Point defects in crystals that contain carbon: maximum shift of a host atom, outward shift of the neighbours and defect formation energy

All 10 point defects in crystals that contain carbon in the table were run through MACE with MACE-MPA-0 to obtain their maximum shift of a host atom, outward shift of the neighbours and defect formation energy.

| crystal | crystal structure | defect | max. shift of a host atom (Å) | mean outward shift of neighbours (Å) | defect formation energy (eV) |
|---|---|---|---|---|---|
| SiC | Cm | C vacancy (next to 3 C), cell of 29 atoms | 0.8 | 0.600 | 1.3 |
| SnC | wurtzite | Sn-on-C antisite, cell of 36 atoms | 0.4 | 0.409 | 0.0 |
| Nb4P3C | P3m1 | C vacancy (site 2 of 2), cell of 47 atoms | 0.2 | 0.162 | 1.0 |
| MoSi4C5 | P3m1 | C vacancy (site 4 of 5), cell of 39 atoms | 0.6 | 0.134 | 2.4 |
| Si2GeC | P3m1 | Si vacancy (site 1 of 4), cell of 31 atoms | 0.4 | 0.122 | 0.1 |
| Hf4TaC5 | I4/m | C vacancy (next to 5 Hf and 1 Ta), cell of 29 atoms | 0.1 | 0.094 | 1.4 |
| Mo3PC2 | R32 | C vacancy, cell of 23 atoms | 0.1 | 0.053 | 0.6 |
| Zr2CS | P6_3/mmc | S vacancy, cell of 31 atoms | 0.0 | 0.016 | 4.0 |
| GeSiC2 | P3m1 | C-on-Si antisite (site 2 of 2), cell of 32 atoms | 0.2 | -0.188 | 4.4 |
| SrCaC2O6 | Pmc2_1 | O vacancy (site 1 of 4), cell of 39 atoms | 0.8 | -0.383 | 5.1 |

Of all entries, the O vacancy in SrCaC2O6 comes out with the highest defect formation energy (5.1 eV) and the Sn-on-C antisite in SnC with the lowest defect formation energy (0.0 eV). There is a general tendency for a larger outward shift of the neighbours to come with a lower defect formation energy. Not every pair follows the tendency. The outward shift of the neighbours of the C vacancy in SiC is larger than that of the Si vacancy in Si2GeC (0.600 Å versus 0.122 Å), while its defect formation energy of 1.3 eV is higher than the 0.1 eV of the Si vacancy in Si2GeC. One more exception: the C vacancy in MoSi4C5 has a larger outward shift of the neighbours than the C vacancy in Mo3PC2 (0.134 Å against 0.053 Å), and yet its defect formation energy of 2.4 eV is higher than the C vacancy in Mo3PC2's 0.6 eV. For the defect energies, atoms are exchanged with the pure elements and the defects are neutral.